The table below collects the elastic constant C44 and mean nearest-neighbour distance of 11 crystals of three elements, all of which were calculated with PET-OMat-S in UPET.

<table>
<tr><th>crystal</th><th>C44 (GPa)</th><th>mean nearest-neighbour distance (Å)</th></tr>
<tr><td>Sc2GeTe (I-42d)</td><td>5</td><td>2.700</td></tr>
<tr><td>Ga5As4P (R3m)</td><td>35</td><td>2.456</td></tr>
<tr><td>Hf4VN5 (R-3m)</td><td>171</td><td>2.220</td></tr>
<tr><td>FeCoNi2 (F-43m)</td><td>147</td><td>2.438</td></tr>
<tr><td>FeCoB2 (I-4m2)</td><td>167</td><td>1.955</td></tr>
<tr><td>Al2NiCu (P4mm)</td><td>92</td><td>2.476</td></tr>
<tr><td>TiWTe8 (P422)</td><td>11</td><td>2.851</td></tr>
<tr><td>K2ReI6 (Fm-3m)</td><td>5</td><td>3.040</td></tr>
<tr><td>Fe2PCl (P-4m2)</td><td>25</td><td>2.287</td></tr>
<tr><td>NiRuSi3 (I4mm)</td><td>40</td><td>2.386</td></tr>
<tr><td>AlMo4C3 (P6_3/mmc)</td><td>122</td><td>2.211</td></tr>
</table>

Broadly speaking, the mean nearest-neighbour distance falls as the elastic constant C44 rises in this set, so that crystals with a higher elastic constant C44 mostly show a smaller mean nearest-neighbour distance. Al2NiCu runs against this tendency: its elastic constant C44 of 92 GPa is higher than that of Fe2PCl (25 GPa), yet its mean nearest-neighbour distance, 2.476 Å, is larger than the 2.287 Å found for Fe2PCl.